# Computed minimum direct gap, formation energy and volume per atom of crystals that contain sodium

The table below lists 10 crystals that contain sodium with their minimum direct gap, formation energy and volume per atom. All of these values come from r2SCAN calculations run in the unnamed code.

| crystal | structure | minimum direct gap (eV) | formation energy (eV/atom) | volume per atom (Å³) |
|---|---|---|---|---|
| Na2LiRh3O6 | C2/m | 1.861 | -1.36 | 10.35 |
| NaMgAlO3 | C2/c | 3.383 | -2.51 | 11.32 |
| Ba2NaTa3O10 | P4/mmm | 2.926 | -3.09 | 15.16 |
| NaInRe2O8 | I-4 | 2.114 | -1.77 | 15.75 |
| Na12CuAgHg2O8 | Amm2 | 0.725 | -1.10 | 17.84 |
| Na2ClF | P4/mmm | 6.132 | -2.38 | 17.85 |
| NaLiTe2 | P3m1 | 0.365 | -0.81 | 29.14 |
| NaBiS2 | P-6m2 | 2.146 | -0.53 | 29.80 |
| NaSb | P2_1/c | 0.882 | -0.45 | 29.83 |
| Na3P | ReO3 type | 0.790 | -0.32 | 41.26 |

If you scan the formation energy column, the top value belongs to Na3P with -0.32 eV/atom and the bottom value to Ba2NaTa3O10 with -3.09 eV/atom. Roughly speaking, the crystals that have the larger volume per atom are also the ones with the higher formation energy, though there are exceptions. Ba2NaTa3O10 and Na2LiRh3O6 go against the trend. Ba2NaTa3O10 has the larger volume per atom of the two (15.16 Å³ versus 10.35 Å³), but its formation energy of -3.09 eV/atom is lower than the -1.36 eV/atom we get for Na2LiRh3O6.